The table below collects the maximum zone-centre phonon frequency without LO shift, density, bulk modulus and formation energy for 20 crystals of space group P3m1. Every value comes from a PBEsol calculation carried out in the unnamed code. These results do not establish that all of the crystals can be made. Some of them exist only on paper.

\begin{tabular}{lrrrr}
\hline
crystal & max. phonon at Γ, no LO shift (cm⁻¹) & density (g/cm³) & bulk modulus (GPa) & formation energy (eV/atom) \\
\hline
CuAgBr2 & 175 & 5.535 & 43 & -0.3320 \\
EuAl2GaAs & 293 & 5.396 & 59 & -0.4647 \\
Ge11Sn & 278 & 5.344 & 64 & 0.0382 \\
Si3Ge3Sn2 & 441 & 4.584 & 65 & 0.1047 \\
Zn3CdSe2S2 & 331 & 4.984 & 66 & -0.6918 \\
Si11Pb & 488 & 3.357 & 83 & 0.1246 \\
Si7Ge5 & 482 & 3.677 & 83 & 0.0170 \\
YGa2InN4 & 660 & 5.936 & 142 & -0.5468 \\
HfTiAsC & 591 & 9.036 & 165 & -0.7879 \\
CuAg2Ru & 239 & 10.875 & 170 & 0.2894 \\
HfTa3Al2C2 & 671 & 11.393 & 191 & -0.6294 \\
Y3ScAl4In4N12 & 644 & 6.303 & 194 & -0.8658 \\
HfMnN2 & 713 & 10.137 & 266 & -1.0226 \\
NbVCO & 705 & 7.236 & 268 & -1.2002 \\
ZrTiVN3 & 602 & 6.538 & 293 & -1.6136 \\
TaWC & 682 & 16.142 & 301 & -0.3947 \\
ZrMo2CN2 & 660 & 8.400 & 308 & -0.6252 \\
TiNb4CN4 & 684 & 7.668 & 312 & -1.1708 \\
HfNbV2N4 & 690 & 9.233 & 317 & -1.3156 \\
NiIrRu2 & 276 & 14.565 & 321 & 0.0259 \\
\hline
\end{tabular}

Across the table, crystals with a higher density tend to have a higher bulk modulus as well, although the trend is not strict. Set against TiNb4CN4, HfTa3Al2C2 breaks the pattern: with 11.393 g/cm³ its density is higher than the 7.668 g/cm³ of TiNb4CN4, but with 191 GPa its bulk modulus is lower than the 312 GPa of TiNb4CN4. Splitting the table into the 3 crystals that contain germanium and all others gives mean bulk moduli of 71 GPa and 206 GPa, respectively.